Crystals of 5 elements and their band gap, effective hole mass and effective electron mass

The table lists 13 crystals of 5 elements together with their band gap, effective hole mass and effective electron mass, as calculated with PBE in VASP. Unlike the other columns, the mean atomic mass comes straight from the formula rather than from the calculations.

```
crystal	mean atomic mass (u)	band gap (eV)	hole mass (mₑ)	electron mass (mₑ)
KBe2BH2O3 (R32)	13.11	4.8	2.2	0.754
NaLiSi2Ge2N6 (Cm)	26.28	3.3	1.6	0.357
ScInSiGeO7 (P1)	33.86	3.1	2.2	0.436
ZrHfSi4Sn2O16 (P-4m2)	36.48	2.6	2.4	0.420
Zn4SiGeSn2O12 (R3)	39.58	1.5	2.6	0.205
Na3Ta2AgSb2O12 (R3)	48.71	2.0	2.3	0.469
HfSiGePbO8 (P-1)	51.20	0.9	1.8	0.316
ZnBe3TeSe2S (Cm)	51.25	1.7	0.4	0.298
ZnBe5Cd3Hg3S12 (P31m)	59.76	0.8	0.4	0.167
CaHfSnPbO6 (Pmm2)	64.05	3.1	0.8	0.607
AlGaIn4AsP5 (Cm)	65.48	0.6	0.1	0.061
ZnCd2TeSeS (Pmm2)	88.14	0.4	0.2	0.070
Cs2InBiBr4Cl2 (I4/mmm)	98.01	0.9	0.1	0.186
```

KBe2BH2O3 comes out on top for effective electron mass with 0.754 mₑ, while AlGaIn4AsP5 sits at the bottom with 0.061 mₑ. As a rough rule here, the larger the effective electron mass, the larger the band gap. A case that breaks the pattern is Na3Ta2AgSb2O12 next to NaLiSi2Ge2N6. Its effective electron mass is larger, 0.469 mₑ compared with 0.357 mₑ, and still its band gap is smaller, 2.0 eV compared with 3.3 eV.